We calculated density and volume per atom for 11 crystals that contain titanium with PBE, using the unnamed plane-wave code, and put the results in the table below. One caveat: whether all of these crystals can be made is not something this kind of calculation shows, and some exist only on paper.

| crystal | structure | density (g/cm³) | volume per atom (Å³) |
|---|---|---|---|
| TiTaNb5Ru7 | Amm2 | 10.487 | 15.844 |
| TiVCo2Si2 | Pmn2_1 | 6.031 | 12.521 |
| LaTi2BiO6 | R32 | 7.210 | 12.428 |
| TiTaAl4Co6 | Pmm2 | 7.645 | 12.496 |
| Ti3Ta3Si2C4 | P3m1 | 8.714 | 12.556 |
| TiB | Pnma | 4.572 | 10.655 |
| Y4Ti3NiO12 | P-1 | 5.374 | 11.586 |
| Ti6AgAu | P4/mmm | 7.213 | 17.037 |
| ZrHfTi2Mo8 | P3m1 | 8.893 | 17.630 |
| Ti3Al2W3C4 | P-3m1 | 8.903 | 12.390 |
| Ti2Sn3O10 | P-42_1m | 5.734 | 11.813 |

TiTaNb5Ru7 has the highest density here, 10.487 g/cm³. At the other end is TiB, with 4.572 g/cm³. There's a general trend here: the higher the density, the larger the volume per atom, more or less.

Ti3Al2W3C4 and Ti6AgAu don't follow the trend. The density of Ti3Al2W3C4 is 8.903 g/cm³, that of Ti6AgAu 7.213 g/cm³, yet Ti3Al2W3C4 has the smaller volume per atom: 12.390 Å³ against 17.037 Å³. To get a density, divide the average atomic mass (in u) by the volume per atom (in Å³). The factor 1.6605 turns the result into g/cm³. Take the 3 crystals that contain tantalum: mean density 8.949 g/cm³. The others: mean density 6.741 g/cm³. If you only looked at density, you'd call LaTi2BiO6 (7.210 g/cm³) and Ti6AgAu (7.213 g/cm³) alike. Their volume per atom of 12.428 Å³ and 17.037 Å³ says otherwise.